Results for films with (001) faces: ionisation energy, electron affinity and minimum direct gap

This table holds calculated ionisation energy, electron affinity and minimum direct gap for 15 films with (001) faces. The calculations used r2SCAN and were run in the unnamed plane-wave code.

<table>
<tr><th>crystal</th><th>crystal structure</th><th>film</th><th>ionisation energy (eV)</th><th>electron affinity (eV)</th><th>minimum direct gap (eV)</th></tr>
<tr><td>RbF(001)</td><td>rock salt</td><td>11.5 Å</td><td>6.04</td><td>0.4</td><td>5.717</td></tr>
<tr><td>HfO2(001)</td><td>rutile</td><td>9.7 Å</td><td>6.27</td><td>1.7</td><td>4.570</td></tr>
<tr><td>SiO2(001)</td><td>P4_12_12</td><td>10.6 Å</td><td>8.36</td><td>3.9</td><td>4.445</td></tr>
<tr><td>ZrO2(001)</td><td>Pnma</td><td>14.5 Å</td><td>6.40</td><td>2.0</td><td>4.443</td></tr>
<tr><td>NbGaO4(001)</td><td>P2/c</td><td>7.4 Å</td><td>7.03</td><td>4.0</td><td>3.075</td></tr>
<tr><td>AgCl(001)</td><td>–</td><td>11 Å, Ag at the surface</td><td>5.80</td><td>4.1</td><td>2.735</td></tr>
<tr><td>TiO2(001)</td><td>rutile</td><td>14.6 Å</td><td>6.27</td><td>3.7</td><td>2.670</td></tr>
<tr><td>Th2CeO6(001)</td><td>Immm</td><td>11.7 Å</td><td>4.65</td><td>2.7</td><td>1.982</td></tr>
<tr><td>Ge(001)</td><td>diamond</td><td>7.1 Å, H-capped</td><td>5.11</td><td>3.2</td><td>1.900</td></tr>
<tr><td>Rb3B3H8Cl4(001)</td><td>–</td><td>10 Å, Cl at the surface</td><td>4.01</td><td>2.3</td><td>1.677</td></tr>
<tr><td>PbSe(001)</td><td>rock salt</td><td>9.2 Å</td><td>4.63</td><td>3.5</td><td>1.083</td></tr>
<tr><td>Si(001)</td><td>Cmcm</td><td>19.0 Å, H-capped</td><td>4.49</td><td>3.8</td><td>0.781</td></tr>
<tr><td>InSb(001)</td><td>Pa-3</td><td>11.9 Å</td><td>4.58</td><td>4.2</td><td>0.515</td></tr>
<tr><td>RuP4(001)</td><td>P-1</td><td>11.6 Å</td><td>5.13</td><td>4.7</td><td>0.507</td></tr>
<tr><td>HfTe2(001)</td><td>Fd-3m</td><td>8.4 Å</td><td>5.22</td><td>4.9</td><td>0.280</td></tr>
</table>

The minimum direct gap and the ionisation energy tend to increase together in this table. Rb3B3H8Cl4(001) and HfTe2(001) go against this tendency. Rb3B3H8Cl4(001) has the larger minimum direct gap of the two (1.677 eV against 0.280 eV). Yet its ionisation energy is lower: 4.01 eV against 5.22 eV.

RbF(001) is another exception. It has the larger minimum direct gap (5.717 eV against 3.075 eV for NbGaO4(001)), but its ionisation energy is lower: 6.04 eV against 7.03 eV. The minimum direct gap ranges from 0.280 eV for HfTe2(001) to 5.717 eV for RbF(001).